## Mean nearest-neighbour distance and band gap for a set of sheets that contain selenium

In the unnamed code, we ran PBE calculations on 12 sheets that contain selenium. The table holds the resulting mean nearest-neighbour distance and band gap.

```
crystal       mean nearest-neighbour distance (Å)  band gap (eV)
Zr2TiSe6                                    2.618          0.160
In3BiTe4Se2                                 2.846          0.623
YNb2InSe4S4                                 2.513          0.000
TiTaMo2Se8                                  2.554          0.000
InSbTe2Se                                   2.882          0.156
Bi2As4Te7Se2                                2.835          0.632
Ge2Sn2TeSe3                                 2.666          0.936
GaInSe3                                     2.523          0.423
Nb2InTlSe4S4                                2.500          0.000
TiSnTeSeS2                                  2.541          0.000
Bi2Sb2Te4SeS                                2.919          0.716
Pt2Pb2Se5S3                                 2.542          0.592
```

The mean nearest-neighbour distance is practically the same for YNb2InSe4S4 (2.513 Å) and for GaInSe3 (2.523 Å). Even so, the band gap of YNb2InSe4S4 is 0.000 eV and that of GaInSe3 is 0.423 eV. In most cases, the crystals whose mean nearest-neighbour distance is larger are also those whose band gap is larger. One exception is TiTaMo2Se8, whose mean nearest-neighbour distance of 2.554 Å is larger than the 2.523 Å of GaInSe3, whilst its band gap, 0.000 eV, is smaller than 0.423 eV. On average, the band gap is 0.657 eV for the 3 crystals that contain bismuth. For the remaining crystals it is 0.252 eV.